# Table of surface energy and mean nearest-neighbour distance for films that contain gallium

Using MACE 0.3.16 with MACE-MPA-0+D3(BJ), the surface energy and mean nearest-neighbour distance were computed for 7 films that contain gallium. The table below summarises the results.

```
crystal             crystal structure    film  surface energy (J/m²)  mean nearest-neighbour distance (Å)
ScGaO3(100)                      C2/m  12.7 Å                  0.834                                1.897
InGaZnO4(11-20)                   R3m   8.4 Å                  1.311                                1.968
Sc2GaInO6(10-10)                P-3m1   5.8 Å                  1.185                                2.011
Ga2GeS(110)                     I-42d   4.0 Å                  0.646                                2.369
Ga2In3As3P2(11-20)                R3m   6.3 Å                  0.707                                2.460
AlGaInAs3(11-20)                 P3m1   6.3 Å                  0.756                                2.469
GaIn4As5(11-20)                   R3m   4.2 Å                  0.601                                2.558
```

The table showed a tendency for the mean nearest-neighbour distance to be smaller in crystals where the surface energy was higher. One exception was AlGaInAs3(11-20), whose surface energy of 0.756 J/m² was higher than the 0.646 J/m² of Ga2GeS(110), while its mean nearest-neighbour distance, 2.469 Å, was larger than that of Ga2GeS(110), 2.369 Å.

A mean surface energy of 1.110 J/m² was found for the 3 crystals that contain oxygen, against 0.677 J/m² for the rest. No crystal in the table exceeded InGaZnO4(11-20) in surface energy (1.311 J/m²), and none fell below GaIn4As5(11-20) (0.601 J/m²).